# Values of mean nearest-neighbour distance and surface energy for films with (110) faces

The table below holds the mean nearest-neighbour distance and surface energy of 12 films with (110) faces. All values were calculated with r2SCAN+D3(BJ)-ATM in the unnamed code.

| crystal | crystal structure | film | mean nearest-neighbour distance (Å) | surface energy (J/m²) |
|---|---|---|---|---|
| Sc3InN4(110) | P4/mmm | 11.4 Å | 2.2109 | 1.42 |
| ThCl4(110) | I4_1/amd | 17.9 Å | 2.7018 | 0.39 |
| Cs2PtBr6(110) | Fm-3m | 7.5 Å | 2.7533 | 0.19 |
| SnO2(110) | Pbcn | 11.0 Å | 2.0132 | 1.65 |
| Rb2Se(110) | antifluorite | 5.7 Å | 3.3468 | 0.27 |
| MoO2(110) | fluorite | 8.7 Å | 2.0619 | 1.99 |
| ScInN2(110) | P4/mmm | 6.9 Å | 2.2351 | 1.31 |
| KF(110) | rock salt | 15.0 Å | 2.5984 | 0.55 |
| IrO2(110) | Pa-3 | 3.4 Å | 1.8926 | 2.18 |
| ScAlN2(110) | P4/mmm | 15.0 Å | 2.0932 | 1.32 |
| K2O(110) | antifluorite | 11.2 Å | 2.6718 | 0.49 |
| Mo(110) | bcc | 6.6 Å | 2.6586 | 3.39 |

No crystal in the table exceeds the surface energy of Mo(110) (3.39 J/m²), and none falls below that of Cs2PtBr6(110) (0.19 J/m²). Crystals with a higher surface energy tend to have a smaller mean nearest-neighbour distance. The tendency does not hold for Mo(110) and ScAlN2(110): the surface energy of Mo(110) is higher (3.39 J/m² against 1.32 J/m²), but its mean nearest-neighbour distance, 2.6586 Å, is larger than that of ScAlN2(110), 2.0932 Å.